### Calculated mean nearest-neighbour distance and density of crystals of two elements

In this section we turn to 16 crystals of two elements, whose mean nearest-neighbour distance and density were calculated with r2SCAN+SOC using the unnamed code and are set out in the table below. The column of mean atomic masses is derived from the formulae and does not depend on the calculations.

```
crystal	structure	mean nearest-neighbour distance (Å)	mean atomic mass (u)	density (g/cm³)
YIr5	P6/mmm	2.70	175	16.9
Pt2Si	P-62m	2.41	139	15.9
W5Mo3	P4/mmm	2.74	151	15.9
VW	Fd-3m	2.67	117	13.4
Cu3Pt	Fm-3m	2.54	96	12.8
In3Ir2	P-3m1	2.73	146	12.4
W3As4	I4/mmm	2.62	122	12.4
WSi2	I4/mmm	2.59	80	9.9
TaBe2	cubic Laves	2.43	66	9.6
NbMo	R-3m	2.73	94	9.1
Mo2C	CdI2 type	2.11	68	9.0
PdSe2	Pa-3	2.47	88	7.2
Ti3Pd	Pm-3n	2.59	63	6.5
Ti2Ni	I4/mcm	2.53	51	5.8
V4C3	Cmmm	2.02	34	5.8
YC2	I4/mmm	1.68	38	4.5
```

Comparing the mean atomic mass with the mean nearest-neighbour distance, one finds that the two mostly rise together, a higher mean atomic mass going with a larger mean nearest-neighbour distance in most of the table. The tendency does not hold everywhere. Compared with WSi2, Pt2Si has the higher mean atomic mass (139 u against 80 u) but a mean nearest-neighbour distance that is smaller, 2.41 Å against 2.59 Å. The largest mean nearest-neighbour distance in the table belongs to W5Mo3 and the smallest to YC2, the two values being 2.74 Å and 1.68 Å.